**Computed ionisation energy, mean nearest-neighbour distance and minimum direct gap for films that contain hafnium**

The ionisation energy, mean nearest-neighbour distance and minimum direct gap reported here for 10 films that contain hafnium are calculated values. They were obtained with VASP 6.6.1, using PBE.

| crystal | crystal structure | film | ionisation energy (eV) | mean nearest-neighbour distance (Å) | minimum direct gap (eV) |
|---|---|---|---|---|---|
| CaHfTeO2(100) | I4mm | 7.6 Å | 2.984 | 2.2405 | 1.2 |
| HfC(110) | zinc blende | 7.1 Å | 3.326 | 2.1097 | 0.3 |
| MgHfN2(110) | I-42d | 3.4 Å | 3.926 | 1.9611 | 1.2 |
| MgHf2O5(001) | Cmcm | 10.5 Å | 5.430 | 1.9672 | 3.8 |
| Hf2SN2(11-20) | P6_3/mmc | 3.6 Å | 5.654 | 2.1290 | 1.3 |
| HfSnS4(110) | I4_1/a | 4.4 Å | 5.949 | 2.3892 | 1.3 |
| Sr2HfTiO6(100) | I4/m | 8.5 Å | 6.016 | 2.0565 | 2.9 |
| HfAl2CdO6(11-20) | P-3m1 | 3.4 Å | 6.488 | 1.8724 | 2.9 |
| HfO2(100) | I4_1/amd | 4.0 Å | 7.094 | 1.9775 | 4.4 |
| HfSnO4(010) | P2_1/m | 7.0 Å | 7.165 | 1.9987 | 2.9 |

Of the crystals listed, HfO2(100) has the largest minimum direct gap (4.4 eV) and HfC(110) the smallest minimum direct gap (0.3 eV). In general, a larger minimum direct gap is accompanied by a higher ionisation energy. One deviation from the trend is found when MgHf2O5(001) is compared with HfSnS4(110): with a larger minimum direct gap (3.8 eV against 1.3 eV), MgHf2O5(001) nevertheless has an ionisation energy that is lower (5.430 eV against 5.949 eV).